**The mean nearest-neighbour distance, density, band gap and formation energy of crystals of 5 elements**

The 15 crystals of 5 elements in the following table are characterised by their mean nearest-neighbour distance, density, band gap and formation energy, each value being the result of a calculation with revTPSS in VASP 6.6.1.

```
crystal        structure  mean nearest-neighbour distance (Å)  density (g/cm³)  band gap (eV)  formation energy (eV/atom)
BaSrZnTeO6         F-43m                                2.143             6.46            1.1                     −2.0414
KNaNbBiO6          F-43m                                2.192             5.53            0.6                     −1.7082
Mg2ZnCdS2O2           Pm                                2.105             3.90            1.4                     −1.4316
Mg4HfSi2SnN8          P1                                1.871             4.73            2.5                     −1.0407
Mg4ZrSi2SnN8          P1                                1.873             3.98            2.5                     −1.0233
Mg4Si2GeSnN8          P1                                1.861             4.00            2.7                     −0.8657
Ti2PdPtSiGe        P-4m2                                2.533             8.16            0.8                     −0.7389
Ti2PdPtSiGe         Pmm2                                2.530             8.16            0.8                     −0.7383
HfTa2NbV2C4           Pm                                2.137            10.74            0.0                     −0.6388
ZrHfTi2Si4Ge4       C222                                2.623             6.76            0.0                     −0.6267
Al3InSbAsP2           Pm                                2.440             3.85            0.8                     −0.2896
Ga6In2SbAsP6          P1                                2.402             4.67            0.7                     −0.2528
Al2In2SbAs2P        Pmm2                                2.512             4.62            0.7                     −0.2266
Al2In2SbAsP2          Pm                                2.486             4.37            0.5                     −0.2168
AlIn3SbAsP2           Pm                                2.541             4.80            0.0                     −0.1436
```

Comparing the mean nearest-neighbour distance with the band gap, one finds that a larger mean nearest-neighbour distance goes with a smaller band gap in most of the table. The tendency does not hold everywhere. Compared with HfTa2NbV2C4, Ti2PdPtSiGe (P-4m2) has the larger mean nearest-neighbour distance (2.533 Å against 2.137 Å) but a band gap that is larger, 0.8 eV against 0.0 eV. The 3 crystals that contain tin have a mean band gap of 2.6 eV, whereas the others average 0.6 eV. BaSrZnTeO6 and HfTa2NbV2C4 have nearly the same mean nearest-neighbour distance, 2.143 Å and 2.137 Å, but their band gaps differ clearly, at 1.1 eV and 0.0 eV.